**Crystals of two elements, phonon-limited resistivity at 300 K and elastic constant C33**

Calculated phonon-limited resistivity at 300 K and elastic constant C33 for 16 crystals of two elements (r2SCAN, the unnamed code).

| crystal | structure | resistivity from phonons at 300 K (μΩ cm) | C33 (GPa) |
|---|---|---|---|
| YB2 | P6/mmm | 14.63 | 354.73 |
| MgB2 | P6/mmm | 6.56 | 275.47 |
| ZrN | rock salt | 14.63 | 556.64 |
| WP | WC type | 10.30 | 556.99 |
| TaMo2 | P-3m1 | 4.81 | 330.29 |
| Mo2N | P-31m | 56.28 | 405.01 |
| IrRu | P4/mmm | 6.51 | 601.89 |
| SrSi2 | CdI2 type | 25.68 | 77.56 |
| CuIr3 | P-6m2 | 16.03 | 474.18 |
| TaAs2 | I4/mmm | 16.99 | 259.66 |
| AlRu | NiAs type | 4.48 | 369.24 |
| TaN | P-62m | 11.17 | 697.26 |
| TaNi3 | I4/mmm | 9.60 | 355.56 |
| PdSb | NiAs type | 14.60 | 177.37 |
| Li2F | CdI2 type | 7.74 | 102.81 |
| CuIr | P4/mmm | 15.91 | 255.72 |

Range of elastic constant C33: from 77.56 GPa for SrSi2 up to 697.26 GPa for TaN. The elastic constant C33 does not follow the phonon-limited resistivity at 300 K in any obvious way across these crystals.

Although MgB2 and IrRu are close in phonon-limited resistivity at 300 K, at 6.56 μΩ cm and 6.51 μΩ cm, their elastic constants C33 of 275.47 GPa and 601.89 GPa are well apart. Split by whether they contain nitrogen: 3 crystals do, with a mean elastic constant C33 of 552.97 GPa, and the rest average 322.42 GPa.